For 8 point defects in crystals that contain barium I calculated the distance to the site's neighbours, change in volume per atom and maximum gap near the Fermi level with HSE06, using the unnamed code. The results are in the table.

```
crystal    crystal structure                      defect  mean distance to neighbours (Å)  change in volume (%)  max. gap near the Fermi level (eV)
BaScCuSe3               Cmcm                      25% Pb                             2.81                  5.23                               1.060
BaSi2                 P4_332  In-doped, cell of 24 atoms                             2.64                  2.56                               0.216
Ba2MgP2                 Ibam   S-doped, cell of 30 atoms                             2.62                 −0.76                               1.276
Ba2LaRuO6                P-1  Se-doped, cell of 40 atoms                             2.40                  3.75                               2.043
BaWO4                 I4_1/a                    6.25% Se                             2.31                  6.69                               4.283
Ba3V2O8                 R-3m                     12.5% P                             2.27                 16.49                               1.435
Ba3SiO5               I4/mcm  Se-doped, cell of 36 atoms                             2.24                  6.11                               4.993
BaNiO2                  Cmcm                      25% Al                             1.84                  0.55                               1.556
```

There was a general tendency for a larger maximum gap near the Fermi level to go with a smaller distance to the site's neighbours. One exception was Se-doped Ba2LaRuO6: its maximum gap near the Fermi level was larger than that of Ba3V2O8 with 12.5% P (2.043 eV against 1.435 eV), yet its distance to the site's neighbours was larger (2.40 Å against 2.27 Å).

Another exception was BaWO4 with 6.25% Se. Its maximum gap near the Fermi level of 4.283 eV was larger than the 1.556 eV of BaNiO2 with 25% Al, but its distance to the site's neighbours, 2.31 Å, was larger than the 1.84 Å of BaNiO2 with 25% Al. Se-doped Ba3SiO5 had the largest maximum gap near the Fermi level in the table (4.993 eV), and In-doped BaSi2 had the smallest maximum gap near the Fermi level (0.216 eV).